Below are calculated values of the formation energy and band gap for 10 crystals that contain copper. The method throughout was PBEsol, run in ABINIT 10.8.3. The column of mean atomic mass comes from the chemical formula, not from the calculations.

| crystal | structure | formation energy (eV/atom) | band gap (eV) | mean atomic mass (u) |
|---|---|---|---|---|
| InCuNF | P3m1 | -0.464 | 0.000 | 52.8 |
| TiTaCu2Ag | I4mm | 0.080 | 0.000 | 92.8 |
| AlGaCu2O4 | P2/m | -1.740 | 1.437 | 36.0 |
| Mg2GaCuS4 | I-42m | -0.995 | 1.589 | 38.8 |
| ScCuTeS | Pmm2 | -0.967 | 0.000 | 67.0 |
| CoCuW6 | Pm-3 | 0.208 | 0.000 | 153.2 |
| LuCuIN | P3m1 | -0.874 | 1.144 | 94.9 |
| LiCuO | I4/mmm | -1.198 | 1.284 | 28.8 |
| InCu2 | cubic Laves | -0.026 | 0.000 | 80.6 |
| VCu3S4 | P-43m | -0.630 | 1.042 | 46.2 |

Taken across the table, the crystals with the higher formation energy mostly show the smaller band gap. It does not hold for VCu3S4 against ScCuTeS: formation energy -0.630 eV/atom against -0.967 eV/atom, but band gap 1.042 eV against 0.000 eV, so the band gap of VCu3S4 is larger.